I ran MACE-MPA-0+D3(BJ) calculations in MACE 0.3.16 for 19 films with (100) faces, and the table gives the resulting surface energy and mean nearest-neighbour distance.

```
crystal          crystal structure    film  surface energy (J/m²)  mean nearest-neighbour distance (Å)
Al2Ru(100)                  I4/mmm   7.9 Å                   2.78                                2.558
AlIn2Cu3O6(100)               C2/m   5.1 Å                   1.61                                1.912
In3Ru(100)                P4_2/mnm  14.0 Å                   1.56                                2.677
TaAsP(100)                    C2/m   4.0 Å                   1.48                                2.505
SnO2(100)                 P4_2/mnm  11.9 Å                   1.48                                2.056
Sr2GaSbO6(100)                I4/m  11.0 Å                   1.39                                2.058
Mg2Zn3O5(100)                 C2/m  10.2 Å                   1.38                                2.070
SrTiO3(100)                 I4/mcm  11.1 Å                   1.30                                2.002
HfO2(100)                 P4_2/nmc   3.6 Å                   1.25                                1.987
ZrTiO4(100)                   C2/m   5.1 Å                   1.25                                1.983
Mg2Ge3O8(100)                 C2/m   9.7 Å                   1.22                                1.907
MgTaNbO6(100)               P4_2nm   4.8 Å                   1.21                                1.897
TiO2(100)                 P4_2/mnm   4.6 Å                   0.98                                1.826
Al2O3(100)                    C2/m  17.4 Å                   0.98                                1.794
Al4InSb4P(100)                 I-4  19.2 Å                   0.94                                2.547
Sr4Bi2O(100)                I4/mmm   7.6 Å                   0.82                                2.848
HfSiO4(100)                 Pmn2_1   6.0 Å                   0.82                                1.756
ZnHg4Te5(100)                I-4m2   7.0 Å                   0.30                                2.749
Cs3I2Br(100)                  Cmmm   9.4 Å                   0.24                                3.796
```

The mean nearest-neighbour distance did not follow the surface energy in any clear way here. The lowest surface energy belonged to Cs3I2Br(100) (0.24 J/m²) and the highest surface energy to Al2Ru(100) (2.78 J/m²).